Calculated maximum shift of a host atom, defect formation energy and outward shift of the neighbours of point defects in crystals that contain platinum

Calculated values of the maximum shift of a host atom, defect formation energy and outward shift of the neighbours are reported for 15 point defects in crystals that contain platinum. GPAW was used throughout, with PBE as the method.

\begin{tabular}{lrrrrr}
\hline
crystal & crystal structure & defect & max. shift of a host atom (Å) & defect formation energy (eV) & mean outward shift of neighbours (Å) \\
\hline
BaPtSb & P-6m2 & Pt vacancy, cell of 23 atoms & 0.02 & 1.090 & 0.020 \\
K2PtH6 & Fm-3m & H vacancy, cell of 35 atoms & 0.03 & 1.351 & 0.021 \\
TiPtGe & half-Heusler & Ge vacancy, cell of 23 atoms & 0.03 & 3.686 & 0.031 \\
Al2Pt & antifluorite & Pt vacancy, cell of 47 atoms & 0.04 & 3.508 & -0.026 \\
MgPtO2 & R-3m & Pt-on-Mg antisite, cell of 28 atoms & 0.05 & 3.118 & -0.034 \\
BaPtSi & P2\_13 & Si-on-Pt antisite, cell of 24 atoms & 0.05 & 1.992 & 0.034 \\
AlPtMo6 & Pm-3 & Pt vacancy, cell of 31 atoms & 0.06 & 4.169 & -0.059 \\
LiPt & WC type & Pt vacancy, cell of 35 atoms & 0.07 & 2.293 & -0.033 \\
PtSiS & P2\_13 & Pt vacancy, cell of 23 atoms & 0.08 & 4.338 & 0.024 \\
PtTeSe & – & Se vacancy (site 1 of 3), sheet, cell of 35 atoms & 0.20 & 1.248 & 0.078 \\
Hg4Pt & Im-3m & Hg vacancy, cell of 24 atoms & 0.26 & 0.946 & 0.057 \\
TiPtSi & half-Heusler & Pt vacancy, cell of 23 atoms & 0.28 & 3.320 & -0.138 \\
Pt2TeSe3 & – & Te-on-Pt antisite (next to 3 Se and 3 Te), sheet, cell of 24 atoms & 0.38 & 1.507 & 0.261 \\
PtRuSiGe & P2\_1 & Si vacancy, cell of 31 atoms & 0.46 & 1.122 & -0.055 \\
PtTe & R-3m & Pt vacancy, cell of 27 atoms & 0.65 & 1.136 & -0.215 \\
\hline
\end{tabular}

The smallest outward shift of the neighbours is obtained for the Pt vacancy in PtTe, with -0.215 Å, and the largest for the Te-on-Pt antisite in Pt2TeSe3, with 0.261 Å. Within this set, the maximum shift of a host atom and the outward shift of the neighbours appear to be unrelated. Neutral defects are assumed throughout, and the pure elements serve as the reservoir with which atoms are exchanged.